Distance to the site's neighbours, maximum atomic spin moment and gap between filled and empty levels of point defects in crystals that contain nitrogen

The following table holds calculated distance to the site's neighbours, maximum atomic spin moment and gap between filled and empty levels for 11 point defects in crystals that contain nitrogen. We run all calculations with r2SCAN in VASP.

| crystal | crystal structure | defect | mean distance to neighbours (Å) | max. spin moment of an atom (μB) | gap between filled and empty levels (eV) |
|---|---|---|---|---|---|
| BaHfN2 | P4/nmm | Si-doped, cell of 32 atoms | 2.54 | 0.21 | 0.0 |
| Sr2ZnN2 | I4/mmm | Sc-doped, cell of 25 atoms | 2.38 | 0.11 | 0.0 |
| MgSiN2 | I-42d | Sb-doped, cell of 40 atoms | 2.34 | 0.26 | 0.1 |
| InN | wurtzite | 12.5% C | 2.18 | 0.25 | 0.0 |
| GaN | zinc blende | Li-doped, cell of 32 atoms | 2.06 | 0.25 | 0.0 |
| Zn6WTeN8 | Pm | 6.25% C | 2.04 | 0.29 | 0.5 |
| Hf3Si3N8 | C2 | Ga-doped, cell of 28 atoms | 2.04 | 0.20 | 0.0 |
| Si2Ge3SnN8 | Pm | In-doped, cell of 28 atoms | 2.03 | 0.24 | 0.0 |
| Ta3NbN4O4 | Cm | 8.33% C | 2.00 | 0.30 | 0.7 |
| BaSi6N8 | Imm2 | 12.5% C | 1.82 | 0.34 | 0.6 |
| Si2SnN4 | Cc | O-doped, cell of 28 atoms | 1.71 | 0.29 | 0.3 |

Of all crystals in the table, BaSi6N8 with 12.5% C has the largest maximum atomic spin moment (0.34 μB) and Sc-doped Sr2ZnN2 the smallest (0.11 μB). The table shows a tendency for gap between filled and empty levels and maximum atomic spin moment to rise together. One departure is seen for Ta3NbN4O4 with 8.33% C, whose gap between filled and empty levels of 0.7 eV is larger than the 0.6 eV of BaSi6N8 with 12.5% C, while its maximum atomic spin moment of 0.30 μB is smaller than the 0.34 μB of BaSi6N8 with 12.5% C.